## Crystals of space group Fm-3m: band gaps

Tabulated are calculated band gaps (AM05, Quantum ESPRESSO) for 8 crystals of space group Fm-3m. The calculations use structures previously relaxed with r2SCAN. Mean atomic masses derive from the chemical formulas, not from the calculations.

```
crystal     mean atomic mass (u)  band gap (eV)
HfTaIr6                   189.09           0.00
Cs3Bi                     151.93           0.28
Cs2SnPbCl6                 80.44           1.36
KLaTa2O6                   63.59           0.00
ZrHfCd2O6                  59.05           0.00
Na3TlF6                    38.73           3.53
Na3InF6                    29.78           4.95
Na3GaF6                    25.27           5.67
```

With only one element changing down its group, the band gap declines throughout: Na3GaF6 5.67 eV, Na3InF6 4.95 eV, Na3TlF6 3.53 eV. Mean atomic mass and band gap tend to move in opposite directions across the table. Compared with KLaTa2O6, Cs3Bi has a higher mean atomic mass, 151.93 u against 63.59 u, but a larger band gap, 0.28 eV against 0.00 eV. Averaged over the 3 crystals that contain sodium, the band gap is 4.72 eV. The remaining crystals average 0.33 eV. AM05 usually gives band gaps smaller than measured.